Calculated mean nearest-neighbour distance and formation energy for crystals that contain cobalt

The table covers 12 crystals that contain cobalt. Its columns give the mean nearest-neighbour distance and formation energy, computed with PET-OMat-S in UPET 0.3.1. Unlike the other values, the mean atomic mass is simply worked out from the formula.

```
crystal	structure	mean atomic mass (u)	mean nearest-neighbour distance (Å)	formation energy (eV/atom)
NbCo4Ir2W	Amm2	112.1	2.58	-0.25
Co5Ir3	Cmm2	108.9	2.50	0.04
CoWGe	P-62m	105.1	2.41	0.05
FeCoRuGe	R-3m	72.1	2.50	-0.14
MnCo3	Pmmm	57.9	2.47	0.05
Fe3Co	P4/mmm	56.6	2.46	-0.04
VCo2SiGe	Cmcm	53.9	2.33	-0.17
Co6Pd2Si7Ge	Pm	52.2	2.31	-0.47
V2Co4Si3Ge	Amm2	49.5	2.32	-0.26
Al2FeCo3	P-3m1	47.8	2.45	-0.43
Mg2Co3Ni3C2	Pmmm	42.6	2.04	-0.13
Co3RuSi8	C2/m	41.9	2.34	-0.39
```

The largest mean nearest-neighbour distance belongs to NbCo4Ir2W, with 2.58 Å. The smallest mean nearest-neighbour distance belongs to Mg2Co3Ni3C2, with 2.04 Å. Here mean nearest-neighbour distance and mean atomic mass mostly rise together. A larger mean nearest-neighbour distance usually comes with a higher mean atomic mass. Compare Al2FeCo3 and VCo2SiGe. Al2FeCo3 has the larger mean nearest-neighbour distance, 2.45 Å against 2.33 Å. But its mean atomic mass, 47.8 u, is lower than the 53.9 u of VCo2SiGe.